Computed density and elastic constant C12 for a set of crystals of the Cu3Au type

For 10 crystals of the Cu3Au type, the density and elastic constant C12 were calculated with CHGNet 0.3.0. The program used was the chgnet package. The table below shows the results.

\begin{tabular}{lrr}
\hline
crystal & density (g/cm³) & C12 (GPa) \\
\hline
ZnPt3 & 17.751 & 194.5 \\
TmMg3 & 4.041 & 34.9 \\
LuIn3 & 8.814 & 55.2 \\
MnPt3 & 17.445 & 143.7 \\
NbCo3 & 9.192 & 189.4 \\
InPt3 & 17.490 & 177.4 \\
MgZr3 & 5.483 & 75.6 \\
NbRu3 & 10.957 & 236.4 \\
AlPt3 & 16.815 & 182.6 \\
MgAg3 & 7.964 & 52.4 \\
\hline
\end{tabular}

The elastic constant C12 is highest for NbRu3, at 236.4 GPa, and lowest for TmMg3, at 34.9 GPa. The table shows a tendency for the elastic constant C12 to increase with the density. Some crystals do not fit this tendency. MnPt3 and NbCo3 do not follow this tendency. MnPt3 has the higher density (17.445 g/cm³ against 9.192 g/cm³), but its elastic constant C12 is lower (143.7 GPa against 189.4 GPa). Averaged over the 3 crystals that contain magnesium, the elastic constant C12 is 54.3 GPa. Averaged over the rest, it is 168.5 GPa.